## Results for crystals that contain gallium: density, mean nearest-neighbour distance and formation energy

For 9 crystals that contain gallium, the density, mean nearest-neighbour distance and formation energy were calculated with PBE+D4, using VASP 6.6.1. The results are collected in the following table. The mean atomic mass was derived from the formula of each crystal rather than from the calculations.

```
crystal            mean atomic mass (u)  density (g/cm³)  mean nearest-neighbour distance (Å)  formation energy (eV/atom)
GaInTe2 (R3m)                     109.9            5.675                                 2.69                     -0.2559
GaInSe2 (R3m)                      85.6            5.348                                 2.57                     -0.4814
GaCuTeSe (P4/mmm)                  85.0            7.051                                 2.70                     -0.1650
GaInSe3 (R3m)                      84.3            5.536                                 2.51                     -0.5105
Ga3InSe4 (P3m1)                    80.0            5.229                                 2.51                     -0.5071
GaSe (R3m)                         74.3            5.134                                 2.45                     -0.5433
GaSe (NiAs type)                   74.3            6.042                                 2.74                     -0.3812
GaInS2 (R3m)                       62.2            4.391                                 2.44                     -0.6238
Ga3InS4 (P3m1)                     56.5            4.201                                 2.39                     -0.6669
```

Where the mean nearest-neighbour distance was larger, the density was mostly higher too. This did not hold for GaInSe2 and GaInSe3. The mean nearest-neighbour distance of GaInSe2 was larger (2.57 Å against 2.51 Å), while its density was lower (5.348 g/cm³ against 5.536 g/cm³). The mean nearest-neighbour distance increased step by step along the series GaInS2 2.44 Å, GaInSe2 2.57 Å, GaInTe2 2.69 Å, in which one element moved down its group and nothing else changed. A similar mean nearest-neighbour distance did not mean a similar density. The crystals GaInTe2 and GaCuTeSe had a mean nearest-neighbour distance of 2.69 Å and 2.70 Å, but a density of 5.675 g/cm³ and 7.051 g/cm³. The largest mean nearest-neighbour distance in the table was that of GaSe (NiAs type), 2.74 Å, and the smallest was that of Ga3InS4, 2.39 Å.